# Computed mean nearest-neighbour distance and formation energy for a set of crystals that contain zirconium

This entry collects the mean nearest-neighbour distance and formation energy of 16 crystals that contain zirconium. The values are results of PET-OMat-S calculations performed with UPET 0.3.1.

```json
[
  {"crystal": "ZrZn4Si2GeN8 (P1)", "mean nearest-neighbour distance (Å)": 1.8685, "formation energy (eV/atom)": -0.672},
  {"crystal": "ZrTi2C3 (I4/mmm)", "mean nearest-neighbour distance (Å)": 2.1502, "formation energy (eV/atom)": -0.811},
  {"crystal": "ZrNb4AlN6 (P3m1)", "mean nearest-neighbour distance (Å)": 2.1828, "formation energy (eV/atom)": -1.090},
  {"crystal": "ZrTiN2 (P-6m2)", "mean nearest-neighbour distance (Å)": 2.2005, "formation energy (eV/atom)": -1.663},
  {"crystal": "ZrHf2W2N5 (Imm2)", "mean nearest-neighbour distance (Å)": 2.2041, "formation energy (eV/atom)": -1.068},
  {"crystal": "ZrHfNbN3 (P2_1/m)", "mean nearest-neighbour distance (Å)": 2.2192, "formation energy (eV/atom)": -1.552},
  {"crystal": "ZrTa2C3 (Cmcm)", "mean nearest-neighbour distance (Å)": 2.2475, "formation energy (eV/atom)": -0.757},
  {"crystal": "ZrNiRuSi2 (I-4m2)", "mean nearest-neighbour distance (Å)": 2.4552, "formation energy (eV/atom)": -0.774},
  {"crystal": "ZrNiGe2 (Immm)", "mean nearest-neighbour distance (Å)": 2.4725, "formation energy (eV/atom)": -0.298},
  {"crystal": "Zr2Co2SbAs (R3m)", "mean nearest-neighbour distance (Å)": 2.5323, "formation energy (eV/atom)": -0.802},
  {"crystal": "ZrTaNbGa9 (Cm)", "mean nearest-neighbour distance (Å)": 2.7104, "formation energy (eV/atom)": -0.302},
  {"crystal": "ZrFe2Sn2 (I4/mmm)", "mean nearest-neighbour distance (Å)": 2.7113, "formation energy (eV/atom)": 0.070},
  {"crystal": "Ba2Mg3ZrHfCo2 (Pm)", "mean nearest-neighbour distance (Å)": 2.8240, "formation energy (eV/atom)": 0.125},
  {"crystal": "Zr2MnAl (Heusler)", "mean nearest-neighbour distance (Å)": 2.8520, "formation energy (eV/atom)": -0.204},
  {"crystal": "Zr2Cd (I4/mmm)", "mean nearest-neighbour distance (Å)": 3.1264, "formation energy (eV/atom)": -0.125},
  {"crystal": "BaY2Zr (P-6m2)", "mean nearest-neighbour distance (Å)": 3.3732, "formation energy (eV/atom)": 0.233}
]
```

In general, a larger mean nearest-neighbour distance is accompanied by a higher formation energy, though the relation is not strict. An exception is found in ZrHfNbN3 and ZrZn4Si2GeN8. The mean nearest-neighbour distance of ZrHfNbN3 is larger (2.2192 Å against 1.8685 Å), but its formation energy, at -1.552 eV/atom, is lower than that of ZrZn4Si2GeN8, at -0.672 eV/atom. Of the crystals in the table, BaY2Zr has the highest formation energy, at 0.233 eV/atom, and ZrTiN2 the lowest, at -1.663 eV/atom. Of the crystals listed, 5 contain nitrogen. Their mean formation energy is -1.209 eV/atom, compared with -0.331 eV/atom for the others. With respect to mean nearest-neighbour distance, ZrHfNbN3 and ZrTa2C3 are almost alike, at 2.2192 Å and 2.2475 Å. With respect to formation energy, they are not: -1.552 eV/atom against -0.757 eV/atom.